Results for crystals of three elements: basal-plane Drude plasma energy and bulk modulus

For 7 crystals of three elements we compute the basal-plane Drude plasma energy and bulk modulus with PBE in VASP 6.6.1. The table gives the values.

| crystal | structure | basal-plane Drude plasma energy (eV) | bulk modulus (GPa) |
|---|---|---|---|
| CaCuSe2 | P4/mmm | 5.447 | 51.13 |
| Al4CuRh | I422 | 6.766 | 116.00 |
| Al3Rh2Ru | P-3m1 | 5.421 | 201.18 |
| NbAl2Ru3 | P-3m1 | 3.766 | 221.22 |
| TiMoN | R3m | 4.232 | 225.85 |
| TiTaC2 | P4/mmm | 6.218 | 290.62 |
| Nb2CN | P4/mmm | 8.303 | 305.48 |

The largest value of the basal-plane Drude plasma energy belongs to Nb2CN (8.303 eV) and the smallest to NbAl2Ru3 (3.766 eV). The bulk modulus does not follow the basal-plane Drude plasma energy in any clear way across these crystals. Close values of the basal-plane Drude plasma energy (5.447 eV for CaCuSe2, 5.421 eV for Al3Rh2Ru) do not bring close values of the bulk modulus, which are 51.13 GPa and 201.18 GPa.